**Calculated maximum atomic spin moment and maximum gap near the Fermi level of point defects in crystals that contain nitrogen**

The table below lists the maximum atomic spin moment and maximum gap near the Fermi level of 15 point defects in crystals that contain nitrogen, all calculated with PBE0@PBE in GPAW. Note for reference: the atomic positions and cells were relaxed with PBEsol before these calculations were run.

| crystal | crystal structure | defect | max. spin moment of an atom (μB) | max. gap near the Fermi level (eV) |
|---|---|---|---|---|
| Na3NO3 | I4cm | 8.33% F | 0.265 | 2.8 |
| Sn3N4 | P6_3/m | 6.25% C | 0.244 | 2.0 |
| Ge3N4 | I-43d | C-doped, cell of 28 atoms | 0.236 | 2.9 |
| Ge3Sn3N8 | R3 | C-doped, cell of 28 atoms | 0.235 | 2.2 |
| AlGa5N6 | Cm | Ga vacancy (site 2 of 5), cell of 35 atoms | 0.233 | 1.6 |
| YAl2InN4 | P-42m | 6.25% C | 0.231 | 2.9 |
| Si5GeN8 | I-4 | O-doped, cell of 28 atoms | 0.228 | 2.1 |
| GaAlN2 | Cm | Ga vacancy (site 2 of 3), cell of 35 atoms | 0.224 | 2.1 |
| GaAl3N4 | P-42m | Al vacancy (site 1 of 2), −3% biaxial strain in the (001) plane, cell of 31 atoms | 0.224 | 2.2 |
| Hf3Si3N8 | R3 | Si vacancy, cell of 27 atoms | 0.211 | 3.6 |
| BN | Cmc2_1 | Si-doped, +1% biaxial strain in the (11-20) plane, cell of 32 atoms | 0.196 | 3.1 |
| AlGa2N3 | Cm | Al interstitial, cell of 37 atoms | 0.156 | 1.6 |
| InAlN2 | P3m1 | N interstitial, cell of 37 atoms | 0.154 | 2.3 |
| Al2B3N5 | C2 | N vacancy (site 1 of 3), cell of 29 atoms | 0.072 | 1.9 |
| Si3N4 | P6_3/m | S-doped, cell of 42 atoms | 0.048 | 3.6 |

In this table there is no clear relation between the maximum atomic spin moment and the maximum gap near the Fermi level. Compare C-doped Ge3N4 and the Ga vacancy in AlGa5N6: their maximum atomic spin moments are almost equal, at 0.236 μB and 0.233 μB, whereas their maximum gaps near the Fermi level differ markedly, at 2.9 eV and 1.6 eV.